## Reading a table of crystals that contain barium: volume per atom and density

Consider the following 19 crystals that contain barium. Their volume per atom and density were calculated using VASP 6.6.1 at the PBE level, and the results are given in the table. The mean atomic mass column is obtained from the formula alone, not from the computed results.

```
crystal,structure,volume per atom (Å³),mean atomic mass (u),density (g/cm³)
BaIr2,P6/mmm,26.4,173.9,11.0
Cs2BaOs2,P-3m1,44.7,156.7,5.8
BaTl3B,Pm-3m,29.0,152.3,8.7
Ba2BiSb2,Immm,37.8,145.4,6.4
Ba4Er,Fd-3m,60.0,143.3,4.0
BaTl2B,P6_3/mmc,28.5,139.2,8.1
CsBa,P4/mmm,82.6,135.1,2.7
Ba4Sb2N,I4/mmm,37.6,115.3,5.1
Ba3O,Cu3Au type,35.1,107.0,5.1
BaCd3Se4,Cmmm,33.4,98.8,4.9
Ba2Be,P4/nmm,40.3,94.6,3.9
Ba3Si2,P-3m1,39.1,93.6,4.0
BaMg2Sb2,P-3m1,33.0,85.9,4.3
Ba2C3,Pm-3m,23.2,62.1,4.4
BaSrAl4,F-43m,24.9,55.5,3.7
BaZrO3,P1,15.2,55.3,6.0
BaNa3,P6/mmm,46.3,51.6,1.9
BaNaMg6,Amm2,28.9,38.3,2.2
BaH4Br2O2,C2/c,16.6,37.0,3.7
```

No crystal in the table exceeds the density of BaIr2, which is 11.0 g/cm³, and none falls below that of BaNa3, which is 1.9 g/cm³. Crystals with a higher mean atomic mass tend, on the whole, to have a higher density as well.

Compare CsBa with BaZrO3. The mean atomic mass of CsBa is higher (135.1 u against 55.3 u), while its density is lower (2.7 g/cm³ against 6.0 g/cm³). The lower density of CsBa compared with BaZrO3, despite its heavier atoms, comes from its larger volume per atom, 82.6 Å³ against 15.2 Å³. Density is mean atomic mass over volume per atom, so nothing more is needed to explain it.